The table lists density, formation energy and mean nearest-neighbour distance for 11 crystals of three elements, calculated with PBEsol in VASP.

\begin{tabular}{lrrr}
\hline
crystal & density (g/cm³) & formation energy (eV/atom) & mean nearest-neighbour distance (Å) \\
\hline
Y2CuS4 (I4/mmm) & 4.5 & -1.375 & 2.444 \\
LiZnH2 (P4/mmm) & 3.4 & -0.037 & 1.905 \\
Ti3Ru2Mo (P4/mmm) & 8.4 & -0.527 & 2.653 \\
VCoSi (P-62m) & 6.5 & -0.605 & 2.334 \\
ScNbO4 (Cmmm) & 4.7 & -3.142 & 1.992 \\
Nb6AlBi (Pm-3) & 9.2 & -0.096 & 2.615 \\
Nb6AlAs (Pm-3) & 8.2 & -0.309 & 2.620 \\
ScBSb2 (Amm2) & 6.0 & 0.098 & 2.396 \\
Si21Ge2Sn (Cm) & 2.9 & 0.039 & 2.360 \\
Ag5Au3Sb4 (Pmm2) & 11.4 & 0.054 & 2.913 \\
Al6Sb5P (Pm) & 4.0 & -0.153 & 2.568 \\
\hline
\end{tabular}

In most pairs, the crystal with the higher density also has the larger mean nearest-neighbour distance. Compare VCoSi with Al6Sb5P. With 6.5 g/cm³, VCoSi has a higher density than Al6Sb5P (4.0 g/cm³), and still its mean nearest-neighbour distance of 2.334 Å is smaller than that of Al6Sb5P, which is 2.568 Å. The highest density in the table belongs to Ag5Au3Sb4, at 11.4 g/cm³. At the other end is Si21Ge2Sn, with 2.9 g/cm³.